This table gives calculated values of the ionisation energy, electron affinity and band gap for 6 sheets that contain tin. All values come from PBE0@PBE calculations run in GPAW. The structures used here come from an earlier relaxation with PBE, not with the method of the present calculations.

```
crystal,ionisation energy (eV),electron affinity (eV),band gap (eV)
MgSnO2,6.03,2.3,3.7
SnI2,6.80,3.4,3.4
SnSe2,6.89,4.8,2.1
Sn2Se3S,6.93,4.8,2.1
Sn2SeS3,7.41,4.7,2.7
SnS2,7.75,4.7,3.1
```

The 3 crystals that contain selenium have a mean electron affinity of 4.8 eV, the others one of 3.5 eV. Crystals with a larger band gap tend to have a smaller electron affinity.